The table below gives the density, minimum direct gap and effective hole mass of 7 crystals that contain bismuth, calculated with r2SCAN in VASP. Calculations of this sort leave open whether each of these crystals can be made. Some have so far existed only on paper.

| crystal | structure | density (g/cm³) | minimum direct gap (eV) | hole mass (mₑ) |
|---|---|---|---|---|
| LaPb2BiO6 | R-3 | 8.57 | 2.136 | 2.3 |
| Bi5Sb3S12 | Pm | 5.75 | 1.597 | 2.3 |
| LiV4BiO12 | P-1 | 4.76 | 1.803 | 1.0 |
| KHf2BiS6 | P4/mmm | 5.48 | 0.664 | 0.6 |
| Sr2TaBiO6 | R-3 | 7.38 | 2.786 | 0.5 |
| Li6BiAs | P4/mmm | 4.07 | 1.044 | 0.3 |
| ScAg2BiS4 | P2/m | 5.93 | 1.639 | 0.2 |

As a rule, though not without exceptions, the crystals with a larger minimum direct gap are also those with a higher density. An exception is LiV4BiO12 compared with Bi5Sb3S12: although the minimum direct gap of LiV4BiO12 is larger (1.803 eV against 1.597 eV), its density is lower (4.76 g/cm³ against 5.75 g/cm³). Among the crystals that contain oxygen, 3 in all, the mean density comes to 6.90 g/cm³, whereas the other entries give a mean of 5.31 g/cm³.